The calculated work function and density of states near the Fermi level of a set of films with (100) faces

The table below lists the work function and density of states near the Fermi level of 12 films with (100) faces, all calculated with r2SCAN in the unnamed plane-wave code. The crystal structures had already been relaxed with PBEsol before these calculations were made.

```
crystal             crystal structure                     film  work function (eV)  DOS within 0.2 eV of the Fermi level (states/eV per atom)
AlB2PN2(100)                     Imm2                    7.7 Å                4.48                                                      0.120
CoNiSi4(100)                     C2/m                   12.3 Å                5.01                                                      0.239
NiPtSi(100)                     I-4m2                    5.8 Å                4.91                                                      0.275
ZrHfSi2(100)                   Pmn2_1                    5.6 Å                3.77                                                      0.347
V5Se2O8(100)                        –  11 Å, Se at the surface                5.42                                                      0.358
SnSb(100)                       I-4m2                   11.9 Å                4.28                                                      0.424
YGa3Pt(100)                     I-4m2                    6.1 Å                3.97                                                      0.452
Co2Ni3Pd5Ge10(100)                  –   9 Å, Co at the surface                4.67                                                      0.494
Ti2Ta5W5Mo3(100)                    –   8 Å, Ti at the surface                3.75                                                      0.936
VIr3(100)                      I4/mmm                    9.5 Å                5.01                                                      0.972
Ni3Sn(100)                       Pmmn                    4.2 Å                4.71                                                      1.417
PdPt4(100)                       C2/m                    8.0 Å                5.54                                                      1.555
```

For density of states near the Fermi level, PdPt4(100) sits at the upper end of the table with 1.555 states/eV per atom and AlB2PN2(100) at the lower end with 0.120 states/eV per atom. There is no obvious pattern linking the work function to the density of states near the Fermi level in this set.